Density, mean nearest-neighbour distance and formation energy of crystals that contain selenium

Using SevenNet with SevenNet-0, we calculated the density, mean nearest-neighbour distance and formation energy for 10 crystals that contain selenium. The table shows what came out.

| crystal | density (g/cm³) | mean nearest-neighbour distance (Å) | formation energy (eV/atom) |
|---|---|---|---|
| Hg6Te3SeS2 (P31m) | 7.3 | 2.68 | -0.1513 |
| Hg5Se2S3 (Cm) | 7.3 | 2.62 | -0.1583 |
| GeSn2Te2Se (P3m1) | 5.9 | 2.93 | -0.2814 |
| Sn3TeSeS (P3m1) | 5.7 | 2.89 | -0.3933 |
| Mg2Hg3SeS4 (R3m) | 5.4 | 2.54 | -0.6048 |
| HfTiSe4 (Pc) | 6.5 | 2.56 | -1.0726 |
| YAlSe3 (Imma) | 4.9 | 2.62 | -1.1807 |
| Zr2SeC (P6_3/mmc) | 6.8 | 2.47 | -1.2082 |
| Li2SeO4 (Cmcm) | 3.3 | 1.78 | -1.4239 |
| Na3Y3Se2S4 (P-1) | 3.6 | 2.81 | -1.8099 |

On the whole, the density goes up with the formation energy: where the formation energy is higher, the density tends to be higher too. The tendency does not hold everywhere. Compare Sn3TeSeS and Zr2SeC: the formation energy is -0.3933 eV/atom for Sn3TeSeS and -1.2082 eV/atom for Zr2SeC, while the density is 5.7 g/cm³ for Sn3TeSeS and 6.8 g/cm³ for Zr2SeC, so the density of Sn3TeSeS is lower. Among the crystals that contain mercury, 3 in all, the mean density is 6.7 g/cm³, while the remaining crystals average 5.2 g/cm³.